Calculated volume per atom, Young's modulus and minimum optical phonon frequency of crystals that contain tantalum

Listed below are the volume per atom, Young's modulus and minimum optical phonon frequency of 17 crystals that contain tantalum. All values were obtained from calculations with PET-MAD-S 1.6 in UPET.

```
crystal                   volume per atom (Å³)  Young's modulus (GPa)  min. optical phonon at Γ (cm⁻¹)
KTaO3 (cubic perovskite)                12.741                 290.50                              -81
TaNbCu6Te8 (P-42m)                      26.463                  48.50                               33
ScTi4TaGa8 (C2/m)                       16.292                 165.48                               44
Ta5VC6 (P-3m1)                          10.742                 379.26                               69
TaWMoN3 (P3m1)                          10.345                 276.06                               78
HfTa2N3 (P-3m1)                         10.991                 264.49                               92
ScTaC2 (P6_3/mmc)                       11.751                 291.73                               94
TaW2Mo3 (Pm)                            16.156                 256.89                              104
ZrTaSi2 (Pmc2_1)                        16.165                 255.85                              111
TaN (wurtzite)                          12.854                 240.35                              112
TaWMo4 (Cmmm)                           16.130                 248.46                              121
TaVC2 (P-6)                             10.887                 310.95                              134
TaWSi2Ge2 (C2/m)                        14.674                 329.31                              136
TiTaMo4 (Cmmm)                          16.191                 229.17                              137
TaMo2N3 (R32)                           10.340                 303.07                              168
Ta2VCN2 (Amm2)                          11.084                 455.52                              179
TaVN2 (Pmm2)                             9.795                 568.30                              236
```

For most entries, a higher Young's modulus is accompanied by a smaller volume per atom. This does not hold for TaWSi2Ge2 and TaWMoN3. The Young's modulus of TaWSi2Ge2 is higher (329.31 GPa against 276.06 GPa), but its volume per atom is larger (14.674 Å³ against 10.345 Å³). TaVN2 is found to have the highest Young's modulus in the table (568.30 GPa), while TaNbCu6Te8 has the lowest (48.50 GPa). A mean Young's modulus of 428.51 GPa is found for the 4 crystals that contain vanadium, compared with 246.14 GPa for the rest.

A negative entry in the phonon frequency table stands for an imaginary frequency. Where one occurs, the structure is regarded as not stable in this form. It cannot be concluded from these calculations that all of the crystals listed can be made, since some exist only on paper.